# Table of surface energy and mean nearest-neighbour distance for films with (100) faces that contain oxygen

The following table holds calculated values of the surface energy and mean nearest-neighbour distance for 15 films with (100) faces that contain oxygen. The calculations were done with PET-OMat-S in UPET.

```
crystal,crystal structure,film,surface energy (J/m²),mean nearest-neighbour distance (Å)
PbO2(100),rutile,12.5 Å,0.686,2.18
TiO2(100),rutile,6.9 Å,0.732,1.89
IrO2(100),rutile,11.4 Å,1.831,1.97
ZrSO(100),P4/nmm,19.9 Å,0.754,2.35
TaCrO4(100),Cmmm,6.5 Å,1.576,1.89
La2CuO4(100),I4/mmm,9.9 Å,0.920,2.16
SrCaTi2O6(100),I-42m,5.4 Å,0.716,1.97
SiGeO4(100),P-42_1m,4.4 Å,0.219,1.68
SiGeN2O(100),P2_1,14.5 Å,1.667,1.70
SiO2(100),rutile,6.4 Å,1.004,1.74
TiGeO4(100),Imm2,3.7 Å,0.308,1.78
ZrO2(100),P4_2/nmc,7.2 Å,0.909,2.03
GaInO3(100),C2/m,19.1 Å,0.392,1.93
IrWO4(100),Cmmm,6.5 Å,1.510,1.98
AlGaO3(100),C2/m,17.7 Å,0.642,1.86
```

The largest mean nearest-neighbour distance in the table is found for ZrSO(100) (2.35 Å), and the smallest for SiGeO4(100) (1.68 Å). Within this table, the surface energy gives no clear indication of the mean nearest-neighbour distance.